Data for crystals that contain oxygen: calculated mean nearest-neighbour distance, bulk modulus, shear modulus and Poisson's ratio

This table collects calculated mean nearest-neighbour distance, bulk modulus, shear modulus and Poisson's ratio for 6 crystals that contain oxygen. The method throughout is LDA+U, and the program is VASP 6.6.1.

| crystal | mean nearest-neighbour distance (Å) | bulk modulus (GPa) | shear modulus (GPa) | Poisson's ratio |
|---|---|---|---|---|
| K2SrC2O6 (R-3m) | 1.6669 | 59.2 | 21.73 | 0.34 |
| CdO (rock salt) | 2.3281 | 163.3 | 51.21 | 0.36 |
| MgO (rock salt) | 2.0807 | 175.7 | 136.06 | 0.19 |
| TiO2 (I4_1/amd) | 1.9398 | 194.1 | 67.39 | 0.34 |
| TiO2 (P4_2/mnm) | 1.9612 | 240.9 | 113.52 | 0.30 |
| TiO2 (fluorite) | 2.0758 | 280.4 | 106.29 | 0.33 |

Of the crystals listed, MgO has the highest shear modulus, at 136.06 GPa, and K2SrC2O6 has the lowest shear modulus, at 21.73 GPa. As a rule, crystals with a higher shear modulus have a lower Poisson's ratio, though the tendency is not strict. CdO and K2SrC2O6 show an exception. The shear modulus is higher for CdO (51.21 GPa, against 21.73 GPa for K2SrC2O6), yet the Poisson's ratio of CdO is higher: 0.36 against 0.34.